In this example we consider 15 single layers. For each of them the energy above the bulk, effective electron mass and ionisation energy were calculated at the PBE+D3(BJ) level using Quantum ESPRESSO, and the results are collected in the following table.

```
crystal         energy above the bulk (J/m²)  electron mass (mₑ)  ionisation energy (eV)
Bi2S2O                                  0.71                0.14                   5.023
MgH2O2                                  0.59                0.75                   4.527
CaH2O2                                  0.50                0.76                   4.894
Bi2Sb4Te3Se6                            0.41                0.10                   5.499
Bi2Se3                                  0.41                0.11                   5.946
LiIO4                                   0.37                1.06                   8.470
AuI                                     0.33                1.29                   4.867
GeSn3S8                                 0.33                0.40                   6.606
SnS2                                    0.32                0.38                   6.759
Al2Cu2Bi2S3Cl8                          0.24                0.58                   6.172
ZnCdBr2Cl2                              0.20                0.40                   7.224
PbI2                                    0.20                0.27                   6.335
AlCl3                                   0.19                1.44                   7.901
CdCl2                                   0.18                0.47                   7.941
BiBr3                                   0.18                0.50                   7.170
```

- Among these crystals, the ionisation energy is highest for LiIO4 and lowest for MgH2O2, with values of 8.470 eV and 4.527 eV respectively.
- When we compare energy above the bulk and ionisation energy, we find that they tend to move in opposite directions: a higher energy above the bulk mostly goes with a lower ionisation energy.
- The tendency does not hold for every pair. Compare LiIO4 and PbI2: LiIO4 has the higher energy above the bulk (0.37 J/m² against 0.20 J/m²), while its ionisation energy is higher (8.470 eV against 6.335 eV).
- Bi2Sb4Te3Se6 and AuI likewise do not follow the pattern. Of the two, Bi2Sb4Te3Se6 has the higher energy above the bulk (0.41 J/m², compared with 0.33 J/m² for AuI). Its ionisation energy, however, is higher, with 5.499 eV for Bi2Sb4Te3Se6 and 4.867 eV for AuI.